### Computed density of states near the Fermi level and work function of films that contain vanadium

Below are density of states near the Fermi level and work function for 6 films that contain vanadium. Every value comes from RPBE calculations done in SIESTA. No relaxation was part of these runs. The structures had already been relaxed with LDA.

```
crystal,crystal structure,film,DOS within 0.2 eV of the Fermi level (states/eV per atom),work function (eV)
Ta2V3Si10(001),–,"10 Å, Ta at the surface",0.6,3.6
Sc2VN3(10-10),P-3m1,5.2 Å,0.5,2.4
VSi2(001),–,"10 Å, V at the surface",0.8,4.0
Hf2V3Si10(001),–,"10 Å, Hf at the surface",0.6,2.6
Nb2V3Si10(001),–,"10 Å, Nb at the surface",0.6,3.4
VIrO4(100),Cmmm,12.6 Å,0.8,5.8
```

Sorting by work function roughly sorts by density of states near the Fermi level as well, with a larger work function usually meaning a higher density of states near the Fermi level. Range of work function: from 2.4 eV for Sc2VN3(10-10) up to 5.8 eV for VIrO4(100).